The table holds calculated minimum direct gaps. It covers 10 crystals of space group Fm-3m. The calculations used r2SCAN0 in VASP. The crystal structures were relaxed beforehand with a different method, PBE. The mass column needs no calculation. The formula fixes it.

```
crystal,mean atomic mass (u),minimum direct gap (eV)
Ba2YNbO6,55.2,5.50
Ba2TiPbO6,62.6,3.69
Ba2ScNbO6,50.9,5.23
Ba2ZrTiO6,51.0,4.85
Sr2TiPbO6,52.6,4.22
Ba2LaNbO6,60.2,5.54
Sr2ZrTiO6,41.0,5.02
Ca2ZrTiO6,31.5,5.10
Ca2TiPbO6,43.1,4.55
Na2SnCl6,41.9,4.63
```

The mean atomic mass does not predict the minimum direct gap here. No clear tendency is visible. Of all entries, Ba2LaNbO6 has the largest minimum direct gap: 5.54 eV. At the other end is Ba2TiPbO6, with 3.69 eV.